Results for films that contain oxygen: electron affinity and band gap

This table contains 9 films that contain oxygen. Their electron affinity and band gap were not taken from experiment but calculated with LDA in CP2K. Prior to these calculations, all structures were relaxed with PBE.

| crystal | crystal structure | film | electron affinity (eV) | band gap (eV) |
|---|---|---|---|---|
| ScHO2(010) | Pnma | 6.5 Å | 2.405 | 4.18 |
| Na4ZrCO6(100) | C2 | 14.0 Å | 1.810 | 2.81 |
| ZrTiPb2O6(010) | Amm2 | 12.0 Å | 3.340 | 2.33 |
| MgZnO2(010) | Pmc2_1 | 17.0 Å | 4.890 | 1.84 |
| ScZnInO4(11-20) | R3m | 8.6 Å | 4.146 | 1.62 |
| Sc4Se2SO3(100) | C2 | 4.4 Å | 3.974 | 1.58 |
| TiGeO4(100) | Cmmm | 13.0 Å | 6.488 | 1.43 |
| TiO2(001) | I4_1/amd | 14.6 Å | 5.219 | 1.28 |
| MgCd3O4(010) | Cm | 8.9 Å | 5.275 | 0.85 |

Among the listed crystals, the band gap of ScHO2(010) is largest and that of MgCd3O4(010) is smallest, with 4.18 eV and 0.85 eV respectively. A tendency is seen for the band gap to be smaller where the electron affinity is larger. An exception to this tendency is MgZnO2(010): its electron affinity is larger than that of Sc4Se2SO3(100) (4.890 eV against 3.974 eV), yet its band gap is larger (1.84 eV against 1.58 eV).